The change in volume per atom and distance to the site's neighbours shown here for 9 point defects in crystals that contain barium are calculated values. The unnamed code was used, with r2SCAN as the method.

| crystal | crystal structure | defect | change in volume (%) | mean distance to neighbours (Å) |
|---|---|---|---|---|
| Ba2NbGaO6 | P4/mmm | N-doped, cell of 40 atoms | 0.396 | 2.01 |
| BaPtSi3 | I4mm | Pd-doped, cell of 25 atoms | 0.256 | 2.52 |
| Ba2CuO3 | Immm | 6.67% N | 0.651 | 1.89 |
| Ba2TiRuO6 | P4/mmm | Cs-doped, cell of 30 atoms | 0.564 | 2.90 |
| BaMoO4 | I4_1/a | Na-doped, cell of 24 atoms | −3.119 | 2.71 |
| BaB6 | Pm-3m | 8.33% Cl | 11.934 | 2.61 |
| BaSn3S4 | Pm | Al-doped, cell of 32 atoms | −1.088 | 2.29 |
| BaWO4 | I4_1/a | Cs-doped, cell of 24 atoms | 4.186 | 2.95 |
| BaTiO3 | Amm2 | Ce-doped, cell of 30 atoms | −3.214 | 2.74 |

Of all crystals in the table, Ce-doped BaTiO3 has the smallest change in volume per atom (−3.214 %) and BaB6 with 8.33% Cl the largest (11.934 %). Between change in volume per atom and distance to the site's neighbours, no clear connection can be made out for these crystals.